We calculate the transverse speed of sound, bulk modulus, Young's modulus and density of 14 crystals of three elements with PET-OMat-S, using UPET 0.3.1, and collect the results in the table below.

| crystal | structure | transverse speed of sound (km/s) | bulk modulus (GPa) | Young's modulus (GPa) | density (g/cm³) |
|---|---|---|---|---|---|
| In2SbP | R3m | 2.018 | 44 | 53.4 | 5.061 |
| In2Ag3Bi2 | C2/m | 0.995 | 50 | 26.0 | 9.288 |
| MgZn3Se4 | P-4m2 | 2.291 | 53 | 62.3 | 4.556 |
| Ni4GeS8 | F-43m | 2.131 | 59 | 50.6 | 4.105 |
| Al3InCu2 | Fmm2 | 1.970 | 83 | 59.1 | 5.520 |
| Ni3P2Cl2 | C2/m | 2.530 | 85 | 82.9 | 4.840 |
| NbMnAs2 | P-3m1 | 3.128 | 102 | 173.3 | 7.280 |
| ZrTiGe2 | Pmma | 2.445 | 111 | 106.3 | 6.600 |
| MnNiPt | P3m1 | 2.084 | 135 | 144.0 | 12.543 |
| Co3Ni4Ge4 | P3m1 | 2.408 | 166 | 135.6 | 8.568 |
| TaNb3P4 | Pmm2 | 4.010 | 190 | 298.8 | 7.506 |
| NiRhRu2 | Pmmm | 3.469 | 256 | 350.7 | 11.460 |
| AlWN2 | Imm2 | 3.647 | 271 | 351.3 | 10.286 |
| NiPtIr2 | Pmmm | 2.550 | 278 | 322.8 | 19.000 |

Of all crystals in the table, TaNb3P4 has the highest transverse speed of sound (4.010 km/s) and In2Ag3Bi2 the lowest (0.995 km/s). Crystals with a higher transverse speed of sound mostly have a higher Young's modulus as well.

Compare Ni3P2Cl2 with MnNiPt: Ni3P2Cl2 has the higher transverse speed of sound, 2.530 km/s against 2.084 km/s, while its Young's modulus of 82.9 GPa is lower than the 144.0 GPa of MnNiPt. We see the same break for Ni4GeS8 compared with Al3InCu2. The transverse speed of sound of Ni4GeS8 is higher, at 2.131 km/s against 1.970 km/s for Al3InCu2, while its Young's modulus is lower, at 50.6 GPa against 59.1 GPa. Averaging the transverse speed of sound gives 1.661 km/s over the 3 crystals that contain indium and 2.790 km/s over the others. The transverse speed of sound of Ni3P2Cl2 (2.530 km/s) is close to that of NiPtIr2 (2.550 km/s), while their Young's moduli differ clearly: 82.9 GPa against 322.8 GPa.